### Comparing crystals that contain titanium by formation energy, density and volume per atom

Here the calculated formation energy, density and volume per atom are shown for 6 crystals that contain titanium. The values come from PBE calculations carried out in Quantum ESPRESSO. The mean atomic mass in the table is not a result of the calculations. It follows directly from the chemical formula.

<table>
<tr><th>crystal</th><th>structure</th><th>mean atomic mass (u)</th><th>formation energy (eV/atom)</th><th>density (g/cm³)</th><th>volume per atom (Å³)</th></tr>
<tr><td>Ti8VAlC3N3</td><td>P3m1</td><td>34</td><td>−1.0672</td><td>4.82</td><td>11.611</td></tr>
<tr><td>Ti2O3</td><td>R-3m</td><td>29</td><td>−2.5352</td><td>2.03</td><td>23.568</td></tr>
<tr><td>TiSn2O6</td><td>C222</td><td>42</td><td>−1.8471</td><td>3.15</td><td>22.334</td></tr>
<tr><td>La2ScTiO6</td><td>P4/mmm</td><td>47</td><td>−3.2393</td><td>5.98</td><td>12.948</td></tr>
<tr><td>TiCu</td><td>P4/nmm</td><td>56</td><td>−0.1481</td><td>6.42</td><td>14.405</td></tr>
<tr><td>Ti2CrMo3N6</td><td>P-31m</td><td>43</td><td>−0.8363</td><td>7.48</td><td>9.608</td></tr>
</table>

Of the crystals in the table, Ti2O3 has the largest volume per atom, at 23.568 Å³, and Ti2CrMo3N6 has the smallest, at 9.608 Å³. Across most of the table, the crystals with a larger volume per atom are the ones with a lower density. One exception is TiCu compared with Ti8VAlC3N3: its volume per atom is larger, 14.405 Å³ against 11.611 Å³, but its density of 6.42 g/cm³ is higher than the 4.82 g/cm³ of Ti8VAlC3N3. Comparing TiCu with Ti8VAlC3N3, the volume per atom alone would suggest a lower density for TiCu. Its atoms, however, are heavier on average, at 56 u compared with 34 u. As density equals mean atomic mass over volume per atom, this makes TiCu the denser crystal. Among the crystals, 3 contain oxygen. Their mean volume per atom is 19.617 Å³, compared with 11.875 Å³ for the remaining ones.